### Computed volume per atom, effective hole mass and formation energy for crystals of space group Cm

The table lists volume per atom, effective hole mass and formation energy for 15 crystals of space group Cm. We compute all values with rev-vdW-DF2 in VASP 6.6.1.

```
crystal     volume per atom (Å³)  hole mass (mₑ)  formation energy (eV/atom)
Be2BrCl3                    22.9             3.3                      -1.494
ScB5N6                       8.3             2.0                      -1.278
WMo3Te6Se2                  24.3             2.0                      -0.303
ZnGe2SnO4                   13.8             1.6                      -1.249
Sn8TeS7                     25.9             1.0                      -0.535
Sn8TeO7                     23.2             0.9                      -1.173
W4Se5S3                     19.7             0.8                      -0.705
HfSn2SeS5                   23.5             0.6                      -0.834
Ge5Sn3Se8                   25.0             0.4                      -0.328
Sn8TeSe7                    28.0             0.3                      -0.443
Sn8Te5S3                    29.9             0.3                      -0.367
Bi5SbTe2S7                  27.8             0.3                      -0.403
GaIn7S8                     25.8             0.2                      -0.608
Ga3InSe4                    26.2             0.1                      -0.529
In4Se3S                     29.0             0.1                      -0.510
```

We see a general tendency for a larger volume per atom to go with a smaller effective hole mass. WMo3Te6Se2 and W4Se5S3 do not fit the tendency. With the larger volume per atom (24.3 Å³ against 19.7 Å³), WMo3Te6Se2 still has the larger effective hole mass (2.0 mₑ against 0.8 mₑ). The volume per atom hardly separates Be2BrCl3 (22.9 Å³) from Sn8TeO7 (23.2 Å³). The effective hole mass does, with 3.3 mₑ against 0.9 mₑ.